### Poisson's ratio, volume per atom and transverse speed of sound of crystals of space group P4/mmm that contain chlorine

Each row of the table is one of 10 crystals of space group P4/mmm that contain chlorine, and the columns give the Poisson's ratio, volume per atom and transverse speed of sound. All values come from calculations with PBEsol, run in VASP.

| crystal | Poisson's ratio | volume per atom (Å³) | transverse speed of sound (km/s) |
|---|---|---|---|
| Li2HCl | 0.19 | 13.327 | 4.1 |
| Na2HCl | 0.23 | 19.317 | 3.0 |
| MgZr2As3Cl | 0.28 | 21.590 | 2.9 |
| BaSrPCl | 0.26 | 30.573 | 2.4 |
| BaSrAsCl | 0.25 | 31.870 | 2.2 |
| BaSrCl4 | 0.33 | 29.778 | 2.0 |
| BaSrSbCl | 0.26 | 35.702 | 2.0 |
| KAgCl2 | 0.34 | 24.502 | 1.8 |
| CsKCl2 | 0.29 | 36.726 | 1.7 |
| CsPbBrCl2 | 0.32 | 37.083 | 1.5 |

In most cases, a crystal whose transverse speed of sound is higher has a volume per atom that is smaller, although there are exceptions. BaSrAsCl and KAgCl2 go against this tendency. The transverse speed of sound of BaSrAsCl (2.2 km/s) is higher than that of KAgCl2 (1.8 km/s), yet its volume per atom (31.870 Å³) is larger than the volume per atom of KAgCl2 (24.502 Å³). Of all crystals in the table, CsPbBrCl2 has the largest volume per atom (37.083 Å³) and Li2HCl the smallest (13.327 Å³). The volume per atom increases step by step along BaSrPCl 30.573 Å³, BaSrAsCl 31.870 Å³, BaSrSbCl 35.702 Å³, where one element is exchanged for the one below it in the same group.